## Calculated maximum zone-centre phonon frequency without LO shift, minimum optical phonon frequency and volume per atom of crystals that contain strontium

The maximum zone-centre phonon frequency without LO shift, minimum optical phonon frequency and volume per atom of 10 crystals that contain strontium were calculated with CHGNet 0.3.0 in the chgnet package, and the results are collected in the following table.

```
crystal      structure  max. phonon at Γ, no LO shift (cm⁻¹)  min. optical phonon at Γ (cm⁻¹)  volume per atom (Å³)
SrCaAl2O6       P4/mmm                                608.98                           107.27                 10.90
SrTiO3            P4mm                                532.68                            90.68                 12.35
Sr3HfTi2O9      P4/mmm                                786.63                          -132.73                 12.97
Sr2HfMnO6       P4/mmm                                646.07                           -51.35                 13.04
Sr4MgCr3O10      I-4m2                                563.31                           -61.54                 13.24
Sr2ZrMnO6       P4/mmm                                620.50                            21.72                 13.33
Sr2NbSnO6       P4/mmm                                672.48                           -95.03                 13.80
Sr2MnSnO6        P-3m1                                625.28                          -148.53                 14.61
SrZrO3            P4mm                                549.79                            61.70                 14.91
BaSrZr2O6       P4/mmm                                722.38                           -97.39                 15.10
```

A higher minimum optical phonon frequency is, for most entries, accompanied by a lower maximum zone-centre phonon frequency without LO shift. One exception concerns SrCaAl2O6 and SrZrO3. The minimum optical phonon frequency is higher for SrCaAl2O6 (107.27 cm⁻¹) than for SrZrO3 (61.70 cm⁻¹), whereas the maximum zone-centre phonon frequency without LO shift is higher for SrCaAl2O6 (608.98 cm⁻¹) than for SrZrO3 (549.79 cm⁻¹). In the table, negative phonon frequencies stand for imaginary frequencies. Where they occur, the structure is not stable in the given form. Calculations such as these cannot establish that every crystal listed can be made. Some of them exist only on paper.